Density, formation energy and mean nearest-neighbour distance in a set of crystals that contain tantalum

For 10 crystals that contain tantalum, I calculated density, formation energy and mean nearest-neighbour distance with vdW-DF-cx in SIESTA 5.4.2, and the table collects them.

```
crystal	density (g/cm³)	formation energy (eV/atom)	mean nearest-neighbour distance (Å)
TaVW2 (P4/mmm)	16.0	-0.05	2.72
Ta3Sb (Pm-3n)	15.1	-0.08	2.71
Zr2TiTa2Se10 (P3m1)	6.7	-1.11	2.63
ZrTaS4 (P2/m)	5.5	-1.50	2.49
KTaS3 (R3c)	4.7	-1.32	2.46
ZrTa2C3 (C2/c)	11.7	-0.87	2.24
TaNbN2 (P-6m2)	11.9	-1.53	2.20
SrCaTa2O6 (P4/mmm)	7.5	-3.10	2.17
Ta2O5 (Cmmm)	7.6	-2.98	1.94
Cs3TaO8 (I-42m)	5.2	-1.73	1.92
```

TaVW2 has the largest mean nearest-neighbour distance here (2.72 Å), and Cs3TaO8 the smallest (1.92 Å). In general, a higher formation energy comes with a larger mean nearest-neighbour distance in this table. Compare ZrTa2C3 with ZrTaS4: ZrTa2C3 has the higher formation energy, -0.87 eV/atom against -1.50 eV/atom, while its mean nearest-neighbour distance of 2.24 Å is smaller than the 2.49 Å of ZrTaS4.